### Minimum optical phonon frequency and density for a set of crystals of two elements

For this exercise we computed the minimum optical phonon frequency and density of 8 crystals of two elements with PET-MAD-S 1.6, using UPET, and collected the results in the following table.

| crystal | structure | min. optical phonon at Γ (cm⁻¹) | density (g/cm³) |
|---|---|---|---|
| K3Sb | P6_3/mmc | 39.72 | 2.295 |
| YMg2 | P6/mmm | 60.28 | 2.876 |
| SiGe | Pmna | 80.76 | 3.904 |
| Cu2Se | Pn-3m | −41.04 | 4.921 |
| SrGa2 | P6/mmm | 92.39 | 4.954 |
| InAg5 | R32 | 64.29 | 10.024 |
| Ta2Ru | I4/mmm | 151.42 | 15.543 |
| TaW3 | P2/m | 133.20 | 18.558 |

The minimum optical phonon frequency is highest for Ta2Ru, at 151.42 cm⁻¹, and lowest for Cu2Se, at −41.04 cm⁻¹. As a rule, though not without exceptions, the crystals whose minimum optical phonon frequency is higher are also those whose density is higher. Contrary to this tendency, YMg2 has a higher minimum optical phonon frequency than Cu2Se (60.28 cm⁻¹ against −41.04 cm⁻¹), while its density is lower (2.876 g/cm³ against 4.921 g/cm³).

A negative number in this table of phonon frequencies does not describe a real vibration with a minus sign but an imaginary frequency, and its presence means the structure would not stay in this form.